For 6 crystals of space group Amm2 that contain phosphorus, we calculated the lattice parameter c, lattice parameter b and mean nearest-neighbour distance with LDA, running Quantum ESPRESSO. Here is what came out.

```
crystal	c (Å)	b (Å)	mean nearest-neighbour distance (Å)
La2Pd4AsP3	9.9165	5.8875	2.52
La2Pd4As3P	10.1470	5.9783	2.57
Ga4AsP3	10.8904	7.7002	2.34
Al4AsP3	10.9649	7.7537	2.36
Ga3InAs2P2	11.2439	7.9171	2.39
In4AsP3	11.7492	8.3078	2.53
```

Here the lattice parameter b and the lattice parameter c put the crystals in one and the same order, from start to end.